Calculated change in volume per atom and distance to the site's neighbours of point defects in crystals that contain aluminium

Below are the change in volume per atom and distance to the site's neighbours of 7 point defects in crystals that contain aluminium. All values were calculated with CHGNet 0.3.0, using the chgnet package.

| crystal | crystal structure | defect | change in volume (%) | mean distance to neighbours (Å) |
|---|---|---|---|---|
| MgAlInO4 | R3m | Na-doped, cell of 28 atoms | 2.56 | 2.1652 |
| MgAl2Cu | Cmcm | 25% Li | 1.97 | 2.6702 |
| Al3Ni5 | Cmmm | 20% Cu, −2% biaxial strain in the (001) plane | 1.15 | 2.5922 |
| AlPt | P2_13 | Au-doped, cell of 64 atoms | 0.29 | 2.6876 |
| AlNi | R-3m | 25% Co | -0.30 | 2.6138 |
| TiAlAs | Fdd2 | Ta-doped, +2.4% biaxial strain in the (001) plane, cell of 24 atoms | -0.30 | 2.7903 |
| AlGaAsN | P3m1 | 11.1% C | -3.60 | 1.9825 |

The change in volume per atom ranges from -3.60 % for AlGaAsN with 11.1% C to 2.56 % for Na-doped MgAlInO4. The change in volume per atom does not follow the distance to the site's neighbours in any evident way in this table.